A table of longitudinal speed of sound, shear modulus and lattice parameter a for crystals with the rock-salt structure that contain arsenic

What we had here were 7 crystals with the rock-salt structure that contain arsenic, and for each of them we calculated the longitudinal speed of sound, shear modulus and lattice parameter a with r2SCAN, using the unnamed code.

```
crystal	longitudinal speed of sound (km/s)	shear modulus (GPa)	a (Å)
TiAs	6.1	72.9	5.17
ScAs	6.0	61.8	5.47
YAs	5.4	57.5	5.82
LaAs	4.6	43.9	6.20
AlAs	5.6	42.8	5.26
SnAs	4.2	36.4	5.75
InAs	4.1	32.5	5.68
```

For longitudinal speed of sound, the range ran from 4.1 km/s for InAs up to 6.1 km/s for TiAs. When we lined up longitudinal speed of sound against shear modulus, the crystals with a higher longitudinal speed of sound mostly had a higher shear modulus too, though not in every case. One exception was AlAs against YAs. AlAs had the higher longitudinal speed of sound (5.6 km/s against 5.4 km/s), yet its shear modulus was lower, 42.8 GPa against 57.5 GPa. Going down the group in the series ScAs 6.0 km/s, YAs 5.4 km/s, LaAs 4.6 km/s, the longitudinal speed of sound fell at every step.